**Data brief: density of states near the Fermi level and formation energy of crystals of three elements**

Below are density of states near the Fermi level and formation energy of 9 crystals of three elements. None of the values is measured. They were computed in GPAW with PBE. The formula determines the mean atomic mass. No calculation was involved.

| crystal | mean atomic mass (u) | DOS within 0.2 eV of the Fermi level (states/eV per atom) | formation energy (eV/atom) |
|---|---|---|---|
| ZrHfH4 (C2/m) | 45.6 | 0.197 | -0.53 |
| V2SiGe (Pmmm) | 50.6 | 0.738 | -0.19 |
| CoMo2S4 (C2/m) | 54.2 | 0.519 | -0.64 |
| Fe2CoNi (P3m1) | 57.3 | 1.021 | 0.06 |
| AlFe2Mo (Heusler) | 58.7 | 0.909 | -0.18 |
| YGeSn (Cmcm) | 93.4 | 0.470 | -0.54 |
| Ta2SiN (P4/mmm) | 101.0 | 0.528 | 0.01 |
| Ge2Pb3C (I-4m2) | 129.8 | 0.332 | 0.75 |
| GaAgAu2 (P-6m2) | 142.9 | 0.223 | -0.09 |

The highest density of states near the Fermi level belongs to Fe2CoNi, at 1.021 states/eV per atom. The lowest belongs to ZrHfH4, at 0.197 states/eV per atom. In this set, the density of states near the Fermi level does not follow the formation energy in any clear way.